**Calculated volume per atom and band gap for crystals that contain yttrium**

Table of volume per atom and band gap, calculated with r2SCAN in GPAW 26.7.0, covering 7 crystals that contain yttrium. The mean atomic mass needs no calculation beyond the formula.

```
crystal	structure	volume per atom (Å³)	mean atomic mass (u)	band gap (eV)
YMg2AsC	P4mm	18.74	45	0.0
YTe	rock salt	29.24	108	0.0
YScN2	P4/mmm	13.10	40	0.4
YVSe4	I4_1/amd	27.78	76	0.5
YAl5N6	P4/mmm	9.69	26	1.1
Y2MgO4	I4/mmm	11.89	38	3.6
YF3	P-3m1	14.55	36	8.5
```

The band gap broadly runs against the mean atomic mass: a higher mean atomic mass usually comes with a smaller band gap. Compare YVSe4 with YMg2AsC: YVSe4 has the higher mean atomic mass (76 u against 45 u) but the larger band gap (0.5 eV against 0.0 eV).